# Data brief on crystals that contain nitrogen: band gaps

This brief covers 8 crystals that contain nitrogen. The band gaps in the table come from my revPBE calculations in SIESTA. The crystal structures were relaxed beforehand with PBEsol. I took the mean atomic mass from the formula, not from the calculations.

```json
[
  {"crystal": "ZrSi2N4 (spinel)", "band gap (eV)": 3.155, "mean atomic mass (u)": 29},
  {"crystal": "Si3N4 (I-43d)", "band gap (eV)": 4.073, "mean atomic mass (u)": 20},
  {"crystal": "ScGaN2 (R-3m)", "band gap (eV)": 1.465, "mean atomic mass (u)": 36},
  {"crystal": "ZrVN2 (P-6m2)", "band gap (eV)": 0.000, "mean atomic mass (u)": 43},
  {"crystal": "Na2LiN3O6 (Imm2)", "band gap (eV)": 2.191, "mean atomic mass (u)": 16},
  {"crystal": "NbVN2 (P-6)", "band gap (eV)": 0.000, "mean atomic mass (u)": 43},
  {"crystal": "Zr2AlN3 (I4/mmm)", "band gap (eV)": 0.000, "mean atomic mass (u)": 42},
  {"crystal": "ZrHfN2 (P-6m2)", "band gap (eV)": 0.000, "mean atomic mass (u)": 74}
]
```

Where the band gap is larger, the mean atomic mass is usually lower. ZrSi2N4 and Na2LiN3O6 do not fit the tendency. With 3.155 eV against 2.191 eV, ZrSi2N4 has the larger band gap, while its mean atomic mass of 29 u is higher than the 16 u of Na2LiN3O6.